**Calculated maximum zone-centre phonon frequency without LO shift, minimum optical phonon frequency, density and mean nearest-neighbour distance of crystals that contain platinum**

The maximum zone-centre phonon frequency without LO shift, minimum optical phonon frequency, density and mean nearest-neighbour distance of 9 crystals that contain platinum follow, all computed in MACE with MACE-MPA-0.

| crystal | max. phonon at Γ, no LO shift (cm⁻¹) | min. optical phonon at Γ (cm⁻¹) | density (g/cm³) | mean nearest-neighbour distance (Å) |
|---|---|---|---|---|
| PtTe2 (CdI2 type) | 160.24 | 101.2 | 9.549 | 2.7227 |
| Al2PtIr (Heusler) | 282.71 | 97.5 | 12.959 | 2.6383 |
| CoNiPt (P3m1) | 247.85 | 89.0 | 13.362 | 2.5321 |
| Fe3CoNiPt (P4mm) | 230.71 | 78.2 | 10.618 | 2.5310 |
| MgCoPt2O4 (P2/m) | 490.81 | 68.1 | 10.017 | 1.9498 |
| PdPtIr2Si4 (Pm) | 390.81 | 61.9 | 11.216 | 2.4210 |
| CoPt3SiGe3 (Pm) | 301.05 | 54.0 | 11.927 | 2.4275 |
| La2PdPtSi4 (Amm2) | 342.72 | 40.4 | 7.207 | 2.6304 |
| Pt2Ru3 (P-3m1) | 211.98 | -54.7 | 13.772 | 2.5592 |

Crystals with a higher maximum zone-centre phonon frequency without LO shift tend to have a smaller mean nearest-neighbour distance. Not every pair follows the rule. The maximum zone-centre phonon frequency without LO shift of La2PdPtSi4 is higher than that of Fe3CoNiPt, 342.72 cm⁻¹ against 230.71 cm⁻¹, yet its mean nearest-neighbour distance, 2.6304 Å, is larger than that of Fe3CoNiPt, 2.5310 Å. Of all entries, MgCoPt2O4 shows the smallest mean nearest-neighbour distance, 1.9498 Å, and PtTe2 the largest mean nearest-neighbour distance, 2.7227 Å. The table gives imaginary frequencies a minus sign. A structure with such a frequency is not stable in the form shown.